### Maximum shift of a host atom and outward shift of the neighbours of nitrogen vacancies from calculation

The following table reports calculated maximum shift of a host atom and outward shift of the neighbours for 9 nitrogen vacancies, obtained with PBE in VASP.

```json
[
  {"crystal": "TaNbN2", "crystal structure": "Pmma", "defect": "N vacancy (next to 2 Nb and 4 Ta), cell of 31 atoms", "max. shift of a host atom (Å)": 0.05, "mean outward shift of neighbours (Å)": -0.010},
  {"crystal": "Ga3InN4", "crystal structure": "P3m1", "defect": "N vacancy (site 2 of 4), cell of 31 atoms", "max. shift of a host atom (Å)": 0.12, "mean outward shift of neighbours (Å)": -0.031},
  {"crystal": "Al2GaIn3N6", "crystal structure": "P3m1", "defect": "N vacancy (next to 4 Al), cell of 35 atoms", "max. shift of a host atom (Å)": 0.18, "mean outward shift of neighbours (Å)": 0.108},
  {"crystal": "Nb2VN3", "crystal structure": "Pmn2_1", "defect": "N vacancy (next to 4 Nb and 2 V), cell of 23 atoms", "max. shift of a host atom (Å)": 0.08, "mean outward shift of neighbours (Å)": 0.023},
  {"crystal": "Si3N4", "crystal structure": "Fd-3m", "defect": "N vacancy, cell of 27 atoms", "max. shift of a host atom (Å)": 0.06, "mean outward shift of neighbours (Å)": 0.004},
  {"crystal": "ZrHf2CN2", "crystal structure": "Imm2", "defect": "N vacancy (site 2 of 2), cell of 29 atoms", "max. shift of a host atom (Å)": 0.07, "mean outward shift of neighbours (Å)": 0.061},
  {"crystal": "Zr2HfN3", "crystal structure": "P-3m1", "defect": "N vacancy (site 3 of 3), cell of 35 atoms", "max. shift of a host atom (Å)": 0.07, "mean outward shift of neighbours (Å)": 0.065},
  {"crystal": "WN", "crystal structure": "wurtzite", "defect": "N vacancy, cell of 35 atoms", "max. shift of a host atom (Å)": 0.17, "mean outward shift of neighbours (Å)": -0.107},
  {"crystal": "Zr2Hf3N5", "crystal structure": "C2/m", "defect": "N vacancy (next to 3 Hf and 3 Zr), cell of 29 atoms", "max. shift of a host atom (Å)": 0.05, "mean outward shift of neighbours (Å)": 0.043}
]
```

We find no evident connection between the outward shift of the neighbours and the maximum shift of a host atom for this set of crystals.